### Calculated effective hole mass, electron affinity and effective electron mass for single layers

I ran WC calculations in SIESTA for 7 single layers and collected their effective hole mass, electron affinity and effective electron mass in the table below.

```
crystal  hole mass (mₑ)  electron affinity (eV)  electron mass (mₑ)
PdSeO3              2.3                   4.203               1.741
HfSn3S8             0.3                   5.999               0.313
ZnCl2               1.1                   2.679               0.629
PbSeO3              0.8                   5.268               0.494
TiSn3S8             0.3                   6.113               0.387
MnCl2               1.1                   4.437               1.301
ZrSn3S8             0.3                   6.037               0.339
```

Effective hole mass and electron affinity broadly move in opposite directions. Most crystals with a larger effective hole mass have a smaller electron affinity. An example against the trend: PdSeO3 has a larger effective hole mass than ZnCl2, 2.3 mₑ compared with 1.1 mₑ, and still a larger electron affinity, 4.203 eV compared with 2.679 eV.

The electron affinity ranges from 2.679 eV for ZnCl2 to 6.113 eV for TiSn3S8. The 3 crystals that contain sulfur have a mean electron affinity of 6.050 eV. For the others the mean is 4.147 eV.